## Results for crystals of space group Pa-3: elastic constant C12, elastic constant C44 and longitudinal speed of sound

For 6 crystals of space group Pa-3, the elastic constant C12, elastic constant C44 and longitudinal speed of sound were calculated with PET-OMat-S+D3(BJ) in UPET 0.3.1. The results are given in the following table.

```
crystal,C12 (GPa),C44 (GPa),longitudinal speed of sound (km/s)
AlAs,46,38.9,5.48
TlHO2,101,37.3,4.29
BeTe2,45,46.3,3.98
MgTe2,29,27.5,3.81
CaTe2,25,8.3,3.16
SrTe2,22,3.2,2.57
```

The data indicate that longitudinal speed of sound and elastic constant C12 tend to increase together. A higher longitudinal speed of sound is mostly accompanied by a higher elastic constant C12. One exception is AlAs, compared with TlHO2. Although the longitudinal speed of sound of AlAs is higher (5.48 km/s against 4.29 km/s), its elastic constant C12 (46 GPa) is lower than that of TlHO2 (101 GPa). The highest longitudinal speed of sound in the table belongs to AlAs (5.48 km/s). The lowest belongs to SrTe2 (2.57 km/s). Going down the group for the one changing element, the longitudinal speed of sound decreases consistently: BeTe2 3.98 km/s, MgTe2 3.81 km/s, CaTe2 3.16 km/s, SrTe2 2.57 km/s.